# Results for crystals of space group R-3m: basal-plane thermal expansion coefficient at 300 K, Poisson's ratio and elastic constant C13

For 9 crystals of space group R-3m, the basal-plane thermal expansion coefficient at 300 K, Poisson's ratio and elastic constant C13 were calculated with PBEsol in VASP. The results are given in the following table.

```
crystal,basal-plane thermal expansion coefficient at 300 K (×10⁻⁶/K),Poisson's ratio,C13 (GPa)
Ca2AsI,17.0,0.24,19
KLuS2,12.0,0.23,26
NaInS2,14.6,0.25,26
LuTlSe2,13.2,0.25,32
KLaO2,9.3,0.27,33
MgGeN2,8.9,0.19,55
CaCN2,13.5,0.38,57
CdHgO2,9.7,0.43,83
AlCuO2,9.1,0.30,94
```

The highest Poisson's ratio in the table belongs to CdHgO2 (0.43). The lowest belongs to MgGeN2 (0.19). In general, crystals with a higher elastic constant C13 also have a higher Poisson's ratio, although the relation is not strict. One exception is MgGeN2, compared with NaInS2. Although the elastic constant C13 of MgGeN2 is higher (55 GPa against 26 GPa), its Poisson's ratio (0.19) is lower than that of NaInS2 (0.25). For the 3 crystals in the table that contain oxygen, the mean Poisson's ratio amounts to 0.33. The remaining crystals average 0.26.